## Mean nearest-neighbour distance and band gap of crystals of three elements

The mean nearest-neighbour distance and band gap of 15 crystals of three elements in this table come from SCAN calculations in VASP. The mean atomic mass is not a calculated result. It follows from the formula.

```
crystal,structure,mean nearest-neighbour distance (Å),band gap (eV),mean atomic mass (u)
InBiS2,P-6m2,2.7368,0.00,96.98
Al2NiAg,Heusler,2.6006,0.00,55.13
CdGeP2,I-42d,2.3937,1.14,61.75
Mg3ZnN,Pm-3m,2.2912,0.00,30.46
Zr3Mo2N5,R-3m,2.2288,0.00,53.56
Ta6NbC7,R-3m,2.2207,0.00,90.19
Cs3RbBr4,Im-3m,3.6952,4.92,100.48
Sn3Te2Se,P-3m1,3.0936,0.00,115.05
Ga2Cu3Ag,P3m1,2.5715,0.00,72.99
Si3Sn2Pb3,R3m,2.6931,0.00,117.91
La3InN,Pm-3m,2.7720,0.00,109.11
Ba4Sb2O,I4/mmm,3.0267,0.93,115.55
B2PN,P-4m2,1.7347,0.72,16.65
ScNi2Sn,Heusler,2.6778,0.00,70.26
Sc3InN4,Cmmm,2.2453,1.17,38.21
```

Mean nearest-neighbour distance ranges from 1.7347 Å for B2PN to 3.6952 Å for Cs3RbBr4. The mean atomic mass and the mean nearest-neighbour distance tend to rise together: a higher mean atomic mass mostly comes with a larger mean nearest-neighbour distance. Compare Ta6NbC7 and Al2NiAg: the mean atomic mass is higher for Ta6NbC7 (90.19 u, against 55.13 u), but the mean nearest-neighbour distance is smaller (2.2207 Å, against 2.6006 Å).